**The maximum shift of a host atom, outward shift of the neighbours and gap between filled and empty levels of selenium vacancies**

For 8 selenium vacancies we have calculated the maximum shift of a host atom, outward shift of the neighbours and gap between filled and empty levels with PBEsol, using VASP, and the results are collected in the following table.

| crystal | crystal structure | defect | max. shift of a host atom (Å) | mean outward shift of neighbours (Å) | gap between filled and empty levels (eV) |
|---|---|---|---|---|---|
| ZnCdSe2 | P3m1 | Se vacancy (next to 4 Cd), cell of 31 atoms | 0.73 | -0.3 | 1.04 |
| Zn3SeS2 | P3m1 | Se vacancy (site 1 of 2), cell of 35 atoms | 0.53 | -0.3 | 1.41 |
| La2SeO2 | P-3m1 | Se vacancy, cell of 29 atoms | 0.02 | 0.0 | 0.04 |
| CsYCdSe3 | Cmcm | Se vacancy (4-fold site), cell of 35 atoms | 0.66 | -0.2 | 1.71 |
| Cd2HgTe2Se | P3m1 | Se vacancy, cell of 23 atoms | 0.78 | 0.0 | 0.40 |
| SrLi4Se2I2 | P4/mmm | Se vacancy, cell of 35 atoms | 0.22 | -0.1 | 0.22 |
| ZnSe | zinc blende | Se vacancy, cell of 31 atoms | 0.38 | -0.4 | 1.76 |
| Zn4CdSe5 | R3m | Se vacancy (site 4 of 5), cell of 29 atoms | 0.67 | -0.3 | 0.97 |

In the table, the Se vacancy in Cd2HgTe2Se has the largest maximum shift of a host atom and the Se vacancy in La2SeO2 the smallest, with values of 0.78 Å and 0.02 Å respectively. Comparing the maximum shift of a host atom with the gap between filled and empty levels, we find no clear pattern connecting the two for these crystals. The 4 crystals that contain cadmium have a mean maximum shift of a host atom of 0.71 Å, while the remaining ones average 0.29 Å.